**Computed volume per atom and density of crystals that contain mercury**

The table lists the volume per atom and density of 10 crystals that contain mercury, calculated with MACE-MPA-0 in MACE 0.3.16. No calculation is needed for the mean atomic mass, which is fixed by the formula.

| crystal | structure | mean atomic mass (u) | volume per atom (Å³) | density (g/cm³) |
|---|---|---|---|---|
| HgCl2 | I-42d | 90.50 | 36.13 | 4.159 |
| Li3Hg | Cu3Au type | 55.35 | 17.69 | 5.197 |
| Zn3HgSe2S2 | Amm2 | 77.35 | 23.60 | 5.442 |
| Ti2HgO2 | P4mm | 65.66 | 19.02 | 5.734 |
| MgZnCd2Hg2Te6 | C2 | 123.44 | 35.32 | 5.803 |
| Cd2HgTe3 | C222 | 134.70 | 36.87 | 6.066 |
| Hg6PbTe7 | R3m | 164.57 | 38.64 | 7.072 |
| Ti2CdHg | Heusler | 102.18 | 18.99 | 8.937 |
| InHg | R-3m | 157.70 | 27.11 | 9.661 |
| ZnHg | R-3m | 132.99 | 21.14 | 10.444 |

The volume per atom ranges from 17.69 Å³ for Li3Hg to 38.64 Å³ for Hg6PbTe7. As a rule, the mean atomic mass rises as the volume per atom rises, although individual crystals deviate. One exception is HgCl2 compared with ZnHg. Its volume per atom of 36.13 Å³ exceeds the 21.14 Å³ of ZnHg, while its mean atomic mass of 90.50 u is lower than the 132.99 u of ZnHg. Of the crystals listed, 3 contain tellurium. Their mean volume per atom is 36.94 Å³, while the others average 23.38 Å³.